I calculated the band gaps of 14 crystals that contain germanium with r2SCAN+D3(BJ), using GPAW, and collected the results in the table below. I took the crystal structures as relaxed with PBE and did not relax them again. Note on the mean atomic mass: it is derived from the formula, not from the calculations.

| crystal | structure | band gap (eV) | mean atomic mass (u) |
|---|---|---|---|
| Ge5Pb | C2/m | 0.0 | 95.1 |
| CdGeSbN | P3m1 | 0.0 | 80.2 |
| Si4GeSnP8 | Pm | 0.0 | 39.4 |
| CdGePN | P3m1 | 0.7 | 57.5 |
| Cs2GePbI6 | P4/mmm | 1.0 | 130.7 |
| Cs2GePbBr6 | P4/mmm | 1.2 | 102.5 |
| ZnGeP2 | I-42d | 1.4 | 50.0 |
| GeSe2 | I-42d | 1.9 | 76.9 |
| GeO2 | Pbcn | 2.0 | 34.9 |
| Si5GeC6 | P3m1 | 2.1 | 23.8 |
| Ge3N4 | P6_3/m | 2.4 | 39.1 |
| Ge2SnO6 | C2 | 3.1 | 40.0 |
| GeO2 | P3_221 | 3.8 | 34.9 |
| SiGeN2O | P2_1 | 4.2 | 28.9 |

Averaged over the 4 crystals that contain oxygen, the band gap is 3.3 eV. For the rest it is 1.1 eV. As a rule, the mean atomic mass is lower where the band gap is larger, though not in every case. Against this tendency, the mean atomic mass of Cs2GePbBr6 (102.5 u) is higher than that of Si4GeSnP8 (39.4 u), although Cs2GePbBr6 has a larger band gap (1.2 eV against 0.0 eV).

Whether each of these crystals can be made is not something these calculations can tell. A few exist only on paper.